**Table of volume per atom and density for crystals that contain molybdenum**

Listed below are 11 crystals that contain molybdenum together with their volume per atom and density, as obtained from calculations with SevenNet-0 in SevenNet. The mean atomic mass in the table is not a calculated result but follows directly from the chemical formula.

```
crystal,structure,volume per atom (Å³),mean atomic mass (u),density (g/cm³)
CaMoO4,I4_1/a,13.553,33,4.08
TiMo2SnS8,C2/m,20.744,51,4.10
Ti3MoSi2C6,C2,12.119,31,4.20
MoSi2C3,P3m1,11.133,31,4.68
MoP,WC type,14.600,63,7.22
CrMo2SiN4,P-6m2,9.394,41,7.25
Cr2Mo4CN5,P3m1,9.781,47,8.06
NiMo2,fluorite,16.046,84,8.64
TaMoC2,Imm2,11.105,75,11.25
WMo,Cmme,16.130,140,14.40
WMo,P2/m,16.114,140,14.42
```

The highest density in the table belongs to WMo (P2/m) (14.42 g/cm³), whereas the lowest density is found for CaMoO4 (4.08 g/cm³). Ordering the crystals by mean atomic mass shows that the density mostly follows. Those with a higher mean atomic mass usually have a higher density. The trend does not hold for all pairs. The mean atomic mass of TiMo2SnS8 is higher than that of MoSi2C3 (51 u against 31 u), but its density is lower (4.10 g/cm³ against 4.68 g/cm³). Since density is mean atomic mass over volume per atom, heavier atoms can be outweighed by a larger volume per atom. This is the case for TiMo2SnS8, whose volume per atom of 20.744 Å³ exceeds the 11.133 Å³ of MoSi2C3, making TiMo2SnS8 the less dense of the two. Separating out the 3 crystals that contain silicon gives a mean density of 5.38 g/cm³ for this subset and 9.02 g/cm³ for the others.